For 16 crystals that contain phosphorus, net spin moments per atom were calculated with r2SCAN, using VASP 6.6.1. The table gives the results. Geometries were taken from PBE relaxations done before these calculations. The formula alone gives the mean atomic mass. It is not an output of the calculations.

```
crystal          mean atomic mass (u)  net moment per atom (μB)
CaLi3MnP3 (R-3)                  26.1                      0.00
MgMo2P2O10 (P1)                  29.2                      0.27
FeNi2PO6 (R3)                    30.0                      0.50
Cr2PCl (P-4m2)                   42.6                      2.00
MnP (Pnma)                       43.0                      0.81
FeP (Pnma)                       43.4                      0.00
Cr2BiPO6 (R3)                    44.0                      0.60
MgVAsP (P-6m2)                   45.3                      0.21
Fe2P (P-62m)                     47.6                      1.05
MnNiP (Pnma)                     48.2                      0.97
NbMnP2 (P-3m1)                   52.4                      0.62
ZnFePBr (Cm)                     58.0                      0.00
Mn2PI (Cm)                       66.9                      0.00
CrBiPO (P4/nmm)                  77.0                      0.60
TbP (rock salt)                  95.0                      0.00
FeMoPbP (Pm)                     97.5                      0.39
```

Sorting by mean atomic mass does not bring out any clear order in net spin moment per atom. Mean net spin moment per atom: 1.07 μB for the 3 crystals that contain chromium, 0.37 μB for the others. With mean atomic mass values of 42.6 u and 43.0 u, Cr2PCl and MnP are almost alike. In net spin moment per atom they are not: 2.00 μB against 0.81 μB.